**Point defects in crystals that contain hafnium: calculated defect formation energy and maximum shift of a host atom**

For each of 10 point defects in crystals that contain hafnium, the defect formation energy and maximum shift of a host atom were calculated using SevenNet-l3i5 as implemented in SevenNet, and the results are collected in the following table.

```
crystal	crystal structure	defect	defect formation energy (eV)	max. shift of a host atom (Å)
ZrHfTiN3	P3m1	Ti-on-Hf antisite, cell of 24 atoms	0.22	0.04
Hf3TiN4	Pm-3m	Ti-on-Hf antisite, cell of 32 atoms	0.17	0.06
HfFe2	cubic Laves	Hf-on-Fe antisite, cell of 24 atoms	2.71	0.10
ZrHf2TiO8	Cm	Ti-on-Hf antisite (site 1 of 2), cell of 36 atoms	1.61	0.12
HfTiSi4	P2/c	Ti vacancy, cell of 23 atoms	3.60	0.17
Hf3GeO8	P-43m	Hf vacancy, cell of 23 atoms	16.86	0.25
Hf2SiGeO8	I-4	Si-on-Hf antisite (site 2 of 2), cell of 24 atoms	6.64	0.35
ZrHf2TaO8	Amm2	Ta interstitial, cell of 25 atoms	5.44	0.63
HfTi3O8	P2/m	Ti vacancy (site 1 of 2), cell of 23 atoms	13.36	0.89
HfCdO3	R32	Cd interstitial, cell of 31 atoms	2.71	1.39
```

The maximum shift of a host atom ranges from 0.04 Å for the Ti-on-Hf antisite in ZrHfTiN3 to 1.39 Å for the Cd interstitial in HfCdO3. The defect formation energy and the maximum shift of a host atom are positively correlated in this set, in that a higher defect formation energy usually goes together with a larger maximum shift of a host atom. The Hf vacancy in Hf3GeO8 and the Cd interstitial in HfCdO3 provide a counterexample. The defect formation energy of the Hf vacancy in Hf3GeO8 is higher (16.86 eV against 2.71 eV), but the maximum shift of a host atom of the Hf vacancy in Hf3GeO8 is smaller (0.25 Å against 1.39 Å). The 6 crystals that contain oxygen have a mean maximum shift of a host atom of 0.60 Å, compared with 0.09 Å for the remainder. Only neutral defects were treated, with the pure elements taken as the source and sink of exchanged atoms.